# Calculated elastic constant C11 and Debye temperature of crystals of space group P3m1

Calculations with PBEsol, run in VASP 6.6.1, supply the elastic constant C11 and Debye temperature of the 12 crystals of space group P3m1 in the table.

| crystal | C11 (GPa) | elastic Debye temperature (K) |
|---|---|---|
| MgZnCdTe3 | 64.3 | 181.51 |
| Mg2ZnCdSe4 | 74.7 | 220.16 |
| GeSn | 80.0 | 226.72 |
| AlIn2SbP2 | 97.7 | 269.35 |
| Mg2Zn2TeS3 | 84.5 | 275.42 |
| Zn4TeS3 | 111.0 | 302.04 |
| Si5Pb | 119.8 | 340.08 |
| InBSbP | 145.2 | 352.85 |
| Al2InP2N | 165.8 | 441.48 |
| TaNbN | 460.0 | 462.89 |
| ZrMoN | 415.2 | 519.71 |
| ScAlN2 | 270.6 | 630.29 |

Of all entries, TaNbN shows the highest elastic constant C11 (460.0 GPa), while MgZnCdTe3 shows the lowest (64.3 GPa). The elastic constant C11 and the Debye temperature mostly rise together in this table. TaNbN and ScAlN2 run against this trend: TaNbN has the higher elastic constant C11 (460.0 GPa against 270.6 GPa), yet its Debye temperature is lower, 462.89 K against 630.29 K. A mean elastic constant C11 of 327.9 GPa characterizes the 4 crystals that contain nitrogen, while the remaining crystals average 97.2 GPa.